Elemental crystals: calculated volume per atom and density

Calculations with LDA, run in the unnamed plane-wave code, gave the volume per atom and density of 7 elemental crystals, which are listed in the table.

| crystal | structure | volume per atom (Å³) | density (g/cm³) |
|---|---|---|---|
| Sc | bcc | 22.77 | 3.28 |
| W | bcc | 15.41 | 19.81 |
| Sb | hcp | 25.68 | 7.88 |
| Ir | Cmcm | 15.04 | 21.22 |
| Ti | hcp | 16.12 | 4.93 |
| Sr | fcc | 48.59 | 2.99 |
| Au | bcc | 16.59 | 19.71 |

The volume per atom ranged from 15.04 Å³ for Ir to 48.59 Å³ for Sr, so these two crystals had the smallest and the largest volume per atom in the set. Crystals with a higher density mostly had a smaller volume per atom. Sb did not follow this tendency. Its density was higher than that of Sc (7.88 g/cm³ against 3.28 g/cm³), yet its volume per atom was larger, at 25.68 Å³ against 22.77 Å³. The mean atomic mass explained the result: 121.8 u for Sb against 45.0 u for Sc. This difference more than made up for the larger volume per atom of Sb, so Sb was the denser crystal.